Here we look at 10 point defects in crystals that contain germanium. For each one, the table gives the distance to the site's neighbours, change in volume per atom and substitution energy as calculated with PBE using GPAW.

```
crystal    crystal structure                      defect  mean distance to neighbours (Å)  change in volume (%)  substitution energy (eV)
Si5GeN8                  I-4   C-doped, cell of 28 atoms                            1.850                   1.2                      2.70
SiGe2Sn3                P3m1  Sb-doped, cell of 24 atoms                            2.837                   3.3                      0.09
Si5Ge6Sn                  Pm  Ga-doped, cell of 24 atoms                            2.470                   0.7                      0.09
Ge5Sn                   P3m1  Mn-doped, cell of 24 atoms                            2.448                  -2.7                      1.20
SiGe3                   P3m1   B-doped, cell of 32 atoms                            2.183                  -2.7                      0.97
Ge2Sn                  P-3m1  Sb-doped, cell of 24 atoms                            2.794                   0.8                      0.11
Si5Ge7                  P3m1  Sb-doped, cell of 36 atoms                            2.652                   2.1                      0.77
Si2Ge                     Cm   C-doped, cell of 36 atoms                            2.023                  -3.7                      1.42
MgZnGe2O6                 R3  Cd-doped, cell of 40 atoms                            2.270                   2.3                      3.89
Si7Ge3                   R3m   P-doped, cell of 30 atoms                            2.352                  -1.1                      0.29
```

Next, compare distance to the site's neighbours and substitution energy. In this table, a larger distance to the site's neighbours usually goes along with a lower substitution energy. Not every pair follows it. Compare Cd-doped MgZnGe2O6 and C-doped Si2Ge: the distance to the site's neighbours of Cd-doped MgZnGe2O6 is 2.270 Å, that of C-doped Si2Ge is 2.023 Å, but for the substitution energy we find 3.89 eV for Cd-doped MgZnGe2O6 and 1.42 eV for C-doped Si2Ge, so the substitution energy of Cd-doped MgZnGe2O6 is higher.